For 8 crystals of three elements, the volume per atom and minimum direct gap were calculated at the PBEsol+U level using the unnamed code. The results are collected in the following table. The mean atomic mass follows from the formula alone and is not computed.

```
crystal  structure  volume per atom (Å³)  minimum direct gap (eV)  mean atomic mass (u)
Pb2TeSe       P3m1                  38.6                     0.85                   155
SrCeO3        P3m1                  15.1                     2.39                    55
ScAgO2        R-3m                  13.5                     2.69                    46
HfTiO4       P-4m2                  10.3                     2.75                    48
Na3CuI4       R-3m                  29.7                     2.84                    80
SiGeO4        Cmmm                   8.6                     3.05                    27
MgZnO2        R-3m                   9.5                     3.16                    30
CuScO2    P6_3/mmc                  12.6                     3.19                    35
```

As a rule, though not without exception, a crystal with a larger minimum direct gap has a lower mean atomic mass. An exception: Na3CuI4 has a larger minimum direct gap than ScAgO2 (2.84 eV and 2.69 eV), but the mean atomic mass of Na3CuI4, 80 u, is higher than that of ScAgO2, 46 u. The largest minimum direct gap in the table belongs to CuScO2, with 3.19 eV. The smallest belongs to Pb2TeSe, with 0.85 eV.